**Crystals that contain antimony: Young's modulus and elastic constant C44**

Here are Young's modulus and elastic constant C44 of 13 crystals that contain antimony. Every number comes from a MACE-MPA-0 calculation in MACE.

```
crystal         structure  Young's modulus (GPa)  C44 (GPa)
Nb2SbC           P6_3/mmc                  206.8       90.3
Na3LiNb2Sb2O12         R3                  192.5       71.7
Li2BiSbO6            P4/m                  150.2       46.8
Al5Sb2P3              R3m                   84.0       30.0
Ag3Ir3Sb2            P4mm                   79.2       23.1
Al4GaSb2As3           R3m                   72.0       24.4
GaIn2SbAs2          I-4m2                   55.1       30.4
GaIn4Sb5            I-4m2                   48.6       26.7
InBSb2               P3m1                   47.8       20.7
In4SbAsN2            P3m1                   35.3        9.5
ZnCdSn2Sb4            I-4                   35.2       17.9
GeSb2Te2Se2          R-3m                   31.4       10.4
Cd2AgAuSb2            R3m                   28.1       11.2
```

- Young's modulus tends to follow elastic constant C44: the entries with a higher elastic constant C44 mostly show a higher Young's modulus.
- Compare GaIn2SbAs2 with Ag3Ir3Sb2: elastic constant C44 30.4 GPa against 23.1 GPa, so GaIn2SbAs2 has the higher elastic constant C44. Its Young's modulus, 55.1 GPa, is still lower than the 79.2 GPa of Ag3Ir3Sb2.
- Young's modulus ranges from 28.1 GPa for Cd2AgAuSb2 to 206.8 GPa for Nb2SbC.